Calculated formation energy, lattice parameter c and mean nearest-neighbour distance for crystals of space group Imm2 that contain selenium

Using SevenNet with SevenNet-0+D3(BJ), we calculated the formation energy, lattice parameter c and mean nearest-neighbour distance for 7 crystals of space group Imm2 that contain selenium. The table shows what came out. The column with the mean atomic mass needs no calculation, since the formula fixes it.

| crystal | formation energy (eV/atom) | c (Å) | mean atomic mass (u) | mean nearest-neighbour distance (Å) |
|---|---|---|---|---|
| Mg5SeS4 | -1.445 | 5.680 | 32.9 | 2.447 |
| Zn5SeS4 | -0.830 | 5.437 | 53.4 | 2.342 |
| Mg2HgSeS2 | -0.997 | 5.834 | 65.4 | 2.485 |
| Cd5SeS4 | -0.654 | 5.930 | 76.9 | 2.549 |
| ZnCd2Se3 | -0.601 | 5.986 | 87.9 | 2.522 |
| Cd2HgSeS2 | -0.491 | 6.003 | 94.8 | 2.569 |
| Hg5SeS4 | -0.199 | 5.988 | 121.0 | 2.572 |

The largest lattice parameter c belongs to Cd2HgSeS2 (6.003 Å). The smallest lattice parameter c belongs to Zn5SeS4 (5.437 Å). Crystals with a larger mean nearest-neighbour distance mostly have a larger lattice parameter c as well. The tendency does not hold everywhere. Compare Cd5SeS4 and ZnCd2Se3: the mean nearest-neighbour distance is 2.549 Å for Cd5SeS4 and 2.522 Å for ZnCd2Se3, while the lattice parameter c is 5.930 Å for Cd5SeS4 and 5.986 Å for ZnCd2Se3, so the lattice parameter c of Cd5SeS4 is smaller. Taking only the 3 crystals that contain cadmium, we get a mean lattice parameter c of 5.973 Å. The other crystals give 5.735 Å.